Work function and surface energy of films with (100) faces

The table below lists work function and surface energy for 11 films with (100) faces, all calculated with PBE in Quantum ESPRESSO.

```
crystal         crystal structure    film  work function (eV)  surface energy (J/m²)
Hf4N3(100)                 I4/mmm   4.5 Å                2.71                    1.5
SrZnPdSi2(100)              I-4m2   4.3 Å                3.11                    0.9
Ti4CN(100)                   Cmmm   3.5 Å                3.78                    2.5
CaNi2As2(100)              I4/mmm   8.2 Å                4.09                    0.9
TiAl3(100)                 I4/mmm   5.8 Å                4.35                    1.8
LaSbTe(100)                P4/nmm  11.1 Å                4.35                    0.8
Fe2Ni3(100)                  C2/m  10.8 Å                4.54                    2.2
RuSb2(100)                   Pnnm   9.0 Å                4.56                    1.6
PdPtSi2(100)               Pmn2_1   5.3 Å                4.66                    1.3
NbVO4(100)                P-42_1m   7.1 Å                5.35                    0.9
RhIrO4(100)                  Cmmm   6.4 Å                6.29                    1.6
```

Ti4CN(100) comes out with the highest surface energy, 2.5 J/m². The lowest surface energy belongs to LaSbTe(100), at 0.8 J/m². There is no obvious pattern linking work function to surface energy among these crystals.